Calculated maximum zone-centre phonon frequency without LO shift and band gap of crystals of space group P3m1 that contain sulfur

Using GPAW, we computed the maximum zone-centre phonon frequency without LO shift and band gap of 10 crystals of space group P3m1 that contain sulfur at the PBEsol level. The results are listed in the table. The column for the mean atomic mass contains values derived from the chemical formulae, not from the calculations.

| crystal | mean atomic mass (u) | max. phonon at Γ, no LO shift (cm⁻¹) | band gap (eV) |
|---|---|---|---|
| LiAlS2 | 24.5 | 563.00 | 1.427 |
| NaLiS2 | 23.5 | 456.02 | 1.089 |
| HfTiSO | 68.6 | 404.65 | 0.000 |
| SrHfS3 | 72.5 | 356.37 | 1.247 |
| CdCuS2 | 60.0 | 320.12 | 0.000 |
| Cd4TeS3 | 84.2 | 287.50 | 0.000 |
| Cd6TeSe3S2 | 91.9 | 285.45 | 0.000 |
| Cd2Hg2SeS3 | 100.1 | 281.67 | 0.000 |
| InCuSeS | 72.3 | 277.19 | 0.000 |
| Hg4TeSeS2 | 134.1 | 259.64 | 0.000 |

The mean atomic mass and the maximum zone-centre phonon frequency without LO shift are inversely correlated: where the mean atomic mass is higher, the maximum zone-centre phonon frequency without LO shift is usually lower. This trend is not without exceptions. Cd4TeS3 has a higher mean atomic mass than InCuSeS (84.2 u against 72.3 u), yet its maximum zone-centre phonon frequency without LO shift is higher (287.50 cm⁻¹ against 277.19 cm⁻¹). The maximum zone-centre phonon frequency without LO shift ranges from 259.64 cm⁻¹ for Hg4TeSeS2 to 563.00 cm⁻¹ for LiAlS2.